### Bulk modulus and Debye temperature of crystals that contain molybdenum

We calculate the bulk modulus and Debye temperature of 11 crystals that contain molybdenum with SevenNet-0, running SevenNet 0.13.0, and collect the results in this table. We derive the mean atomic mass from the chemical formula, not from the calculations.

```
crystal   structure  mean atomic mass (u)  bulk modulus (GPa)  elastic Debye temperature (K)
TaW2MoC4       Pmm2                 86.58               352.8                            467
MgMoO4         Cmcm                 30.71                51.7                            412
NbCrMoN3       Imm2                 47.15               258.3                            406
WMoO6          P2_1                 46.97                51.0                            390
HfMoN2        P-3m1                 75.61               291.1                            380
TaMo3C4       Pm-3m                 64.61               306.8                            343
Ni2RhMo        P3m1                 79.06               265.1                            324
NbRh6Mo       P-6m2                100.79               244.3                            306
NbMo3           P-1                 95.19               236.5                            269
TiTaMo2        Imm2                105.18               207.3                            249
TiTaMo         I4mm                108.26               192.3                            227
```

TiTaMo shows the lowest Debye temperature (227 K), while TaW2MoC4 shows the highest (467 K). A higher mean atomic mass generally goes with a lower Debye temperature in this table. TaW2MoC4 and WMoO6 run against this tendency: TaW2MoC4 has the higher mean atomic mass (86.58 u against 46.97 u), yet its Debye temperature is higher (467 K against 390 K).